Calculated band gap and electron affinity of films that contain barium

The following table holds calculated band gap and electron affinity for 8 films that contain barium. We run all calculations with WC in SIESTA.

\begin{tabular}{lrrrr}
\hline
crystal & crystal structure & film & band gap (eV) & electron affinity (eV) \\
\hline
Ba2SnO4(001) & I4/mmm & 13.4 Å & 2.510 & 0.927 \\
BaSrTe2(110) & – & 10 Å, Sr at the surface & 2.086 & 1.966 \\
BaTe(110) & – & 10 Å, Ba at the surface & 2.034 & 1.682 \\
BaO(001) & rock salt & 13.7 Å & 2.000 & 0.474 \\
Ba2PbSe3(001) & – & 9 Å, Ba at the surface & 1.303 & 2.369 \\
BaPbTe2(110) & – & 10 Å, Pb at the surface & 0.827 & 4.508 \\
BaAgAs(11-20) & P6\_3/mmc & 9.1 Å & 0.571 & 2.575 \\
BaCdTe2(110) & – & 10 Å, Cd at the surface & 0.413 & 5.277 \\
\hline
\end{tabular}

For electron affinity, the values run between 0.474 eV for BaO(001) and 5.277 eV for BaCdTe2(110). Crystals with a larger band gap mostly have a smaller electron affinity. One departure is seen for BaSrTe2(110), whose band gap of 2.086 eV is larger than the 2.000 eV of BaO(001), while its electron affinity of 1.966 eV is larger than the 0.474 eV of BaO(001).